### Calculated elastic constant C44, bulk modulus and Young's modulus of crystals that contain silicon

The elastic constant C44, bulk modulus and Young's modulus of 9 crystals that contain silicon were calculated with PW91 by means of SIESTA. The values are reported in the table below.

| crystal | structure | C44 (GPa) | bulk modulus (GPa) | Young's modulus (GPa) |
|---|---|---|---|---|
| LuIn2Si | P4/mmm | 24.5 | 64 | 66.3 |
| Si3Ge5 | P-43m | 64.3 | 72 | 128.7 |
| SiGe | zinc blende | 66.5 | 72 | 131.7 |
| Nb3Si | Pm-3n | 65.1 | 183 | 207.7 |
| OsSi | P2_13 | 145.5 | 203 | 215.2 |
| RuSi | P2_13 | 136.0 | 205 | 265.2 |
| Si2PbC3 | P3m1 | 90.1 | 148 | 268.0 |
| Mo3Si | Pm-3n | 106.8 | 250 | 323.9 |
| CrSi2 | P6_422 | 143.8 | 185 | 351.8 |

The Young's modulus ranges from 66.3 GPa for LuIn2Si to 351.8 GPa for CrSi2. The elastic constant C44 and the Young's modulus are broadly related in the same sense, a higher elastic constant C44 usually going with a higher Young's modulus. An exception is provided by OsSi and Mo3Si. The elastic constant C44 is higher for OsSi, at 145.5 GPa compared with 106.8 GPa, yet the Young's modulus of OsSi is lower, at 215.2 GPa compared with 323.9 GPa.